The table lists 12 crystals with the cubic Laves structure that contain ruthenium together with their density and lattice parameter a, as calculated with PBE in VASP. We did not calculate the mean atomic mass. It is simply worked out from the formula.

<table>
<tr><th>crystal</th><th>mean atomic mass (u)</th><th>density (g/cm³)</th><th>a (Å)</th></tr>
<tr><td>Hf2Ru</td><td>152.7</td><td>13.06</td><td>7.752</td></tr>
<tr><td>Ta2Ru</td><td>154.3</td><td>14.54</td><td>7.507</td></tr>
<tr><td>Ru2Sb</td><td>108.0</td><td>10.41</td><td>7.449</td></tr>
<tr><td>Ru2Sn</td><td>106.9</td><td>10.43</td><td>7.420</td></tr>
<tr><td>InRu2</td><td>105.7</td><td>10.49</td><td>7.376</td></tr>
<tr><td>TaRu2</td><td>127.7</td><td>13.61</td><td>7.204</td></tr>
<tr><td>Ti2Ru</td><td>65.6</td><td>7.10</td><td>7.167</td></tr>
<tr><td>Ru2Mo</td><td>99.4</td><td>10.98</td><td>7.117</td></tr>
<tr><td>NiRu2</td><td>86.9</td><td>9.96</td><td>7.032</td></tr>
<tr><td>Ru2C</td><td>71.4</td><td>8.32</td><td>6.994</td></tr>
<tr><td>Co2Ru</td><td>73.0</td><td>10.07</td><td>6.609</td></tr>
<tr><td>Fe2Ru</td><td>70.9</td><td>9.92</td><td>6.580</td></tr>
</table>

As a rough rule here, the higher the mean atomic mass, the larger the lattice parameter a. Compare Co2Ru with Ti2Ru. The mean atomic mass is higher for Co2Ru (73.0 u against 65.6 u), but the lattice parameter a of Co2Ru is smaller (6.609 Å against 7.167 Å). None of the other crystals reaches the lattice parameter a of Hf2Ru, which is 7.752 Å, and none goes below that of Fe2Ru, which is 6.580 Å.